## Maximum gap near the Fermi level and maximum atomic spin moment of silver-doped crystals

In this section I turn to 7 silver-doped crystals. Their maximum gap near the Fermi level and maximum atomic spin moment, as listed below, come from calculations with PBEsol that I carried out in Quantum ESPRESSO 7.5.

```
crystal,crystal structure,defect,max. gap near the Fermi level (eV),max. spin moment of an atom (μB)
SrCaF4,R-3m,"Ag-doped, −1.5% biaxial strain in the (0001) plane, cell of 24 atoms",4.697,0.54
Mg3Zn2O5,C2/m,"Ag-doped, cell of 30 atoms",1.371,0.39
GeO2,I4_1/amd,"Ag-doped, cell of 30 atoms",1.070,0.33
CaIn2O4,spinel,"Ag-doped, cell of 28 atoms",1.214,0.33
ZrO2,P2_1/c,"Ag-doped, cell of 24 atoms",2.676,0.29
ZnO,P4_2/mnm,"Ag-doped, cell of 32 atoms",0.405,0.26
SiO2,C2,"Ag-doped, cell of 24 atoms",3.433,0.15
```

Between maximum gap near the Fermi level and maximum atomic spin moment the table shows no evident connection. No crystal in the table exceeds Ag-doped SrCaF4 in maximum gap near the Fermi level (4.697 eV), and none falls below Ag-doped ZnO (0.405 eV).